I ran PBEsol calculations in FLEUR MaX-R8.1 for 12 crystals of three elements, and the table collects their minimum direct gaps. The crystal structures were relaxed with LDA before these calculations. The mean atomic mass needs no calculation and follows directly from each formula.

```
crystal	structure	mean atomic mass (u)	minimum direct gap (eV)
TaSbO5	Pm	54.7	2.27
HfTi3O8	P2/m	37.5	2.08
SiGeO4	I4_1md	27.5	3.30
Sc2AlN3	Cmcm	26.5	0.47
CdSnO3	R-3	55.8	1.30
ZrTiO4	Cmmm	33.8	2.35
KNaH2	P4/mmm	16.0	2.52
YNiSb	half-Heusler	89.8	1.32
Cd2HgF6	Immm	59.9	1.93
LiBS2	P3m1	20.5	1.33
LiAgS	Cmcm	49.0	1.89
TiSiO4	Cmmm	23.3	1.08
```

Minimum direct gap ranges from 0.47 eV for Sc2AlN3 up to 3.30 eV for SiGeO4. I see no clear relation between mean atomic mass and minimum direct gap in this table.